The table below lists the volume per atom and density of 13 elemental crystals, all calculated with revPBE in the unnamed code.

```
crystal        volume per atom (Å³)  density (g/cm³)
Ir (P6_3/mmc)                 14.67             21.8
Ir (P6/mmm)                   15.11             21.1
Pd (bcc)                      15.76             11.2
Cr (Pm-3n)                    11.89              7.3
Cr (fcc)                      12.09              7.1
V (Pm-3m)                     14.95              5.7
Ag (diamond)                  31.71              5.6
Ga (Pm-3m)                    20.82              5.6
Ti (hcp)                      17.79              4.5
Al (Pm-3n)                    17.18              2.6
Ca (fcc)                      43.93              1.5
Mg (Pm-3m)                    28.32              1.4
Li (P6_3/mmc)                 21.13              0.5
```

The largest volume per atom belongs to Ca, at 43.93 Å³. At the other end sits Cr (Pm-3n), whose volume per atom of 11.89 Å³ is the smallest in the table. One trend stands out: when the volume per atom is larger, the density is in most cases lower. Exceptions do occur, such as Ir (P6/mmm) compared with Cr (fcc). With 15.11 Å³ against 12.09 Å³, Ir (P6/mmm) has the larger volume per atom, but its density (21.1 g/cm³) is higher than that of Cr (fcc) (7.1 g/cm³). Although the atoms of Ir (P6/mmm) take up more room than those of Cr (fcc), they are heavier on average (192 u against 52 u). Density is mean atomic mass over volume per atom, and here the larger mass outweighs the larger volume, so Ir (P6/mmm) is denser. Look at Ir (P6/mmm) next to V. Both have about the same volume per atom (15.11 Å³ against 14.95 Å³), but the density is 21.1 g/cm³ for Ir (P6/mmm) and 5.7 g/cm³ for V.